Table of maximum atomic spin moment and maximum gap near the Fermi level: point defects in crystals that contain oxygen

The following table holds 12 point defects in crystals that contain oxygen together with their maximum atomic spin moment and maximum gap near the Fermi level, all calculated by me with r2SCAN in GPAW 26.7.0.

| crystal | crystal structure | defect | max. spin moment of an atom (μB) | max. gap near the Fermi level (eV) |
|---|---|---|---|---|
| SrSnO3 | R-3 | V-doped, cell of 30 atoms | 0.970 | 1.64 |
| ZrTiPb2O6 | Pmm2 | 16.7% F | 0.777 | 2.46 |
| TiO2 | Pbcn | Ti vacancy, cell of 23 atoms | 0.519 | 1.50 |
| ZrO2 | P4_2/nmc | Zr vacancy, cell of 23 atoms | 0.494 | 2.66 |
| ZrHf3O8 | Amm2 | Hf vacancy (site 1 of 2), cell of 23 atoms | 0.491 | 2.68 |
| Mg2Zr3O8 | P6_3mc | Mg-on-Zr antisite, cell of 26 atoms | 0.485 | 2.96 |
| Ba2SrTi3O9 | Amm2 | Ti vacancy (site 2 of 2), cell of 29 atoms | 0.451 | 1.80 |
| MgZnO2 | Pmc2_1 | Mg vacancy, cell of 31 atoms | 0.250 | 2.54 |
| SiO2 | P4_12_12 | 25% Sb | 0.201 | 3.12 |
| CaAs2O6 | P-31m | Ge-doped, cell of 27 atoms | 0.070 | 4.36 |
| NaNO3 | R-3c | Zn-doped, cell of 40 atoms | 0.052 | 3.23 |
| Zr3HfO8 | P-42m | 16.7% Y | 0.051 | 4.65 |

The maximum gap near the Fermi level and the maximum atomic spin moment tend to move in opposite directions: where the maximum gap near the Fermi level is larger, the maximum atomic spin moment is mostly smaller. One counterexample is the Zr vacancy in ZrO2 compared with the Ti vacancy in Ba2SrTi3O9. Its maximum gap near the Fermi level is larger (2.66 eV versus 1.80 eV), while its maximum atomic spin moment is larger (0.494 μB versus 0.451 μB). The maximum atomic spin moment ranges from 0.051 μB for Zr3HfO8 with 16.7% Y up to 0.970 μB for V-doped SrSnO3.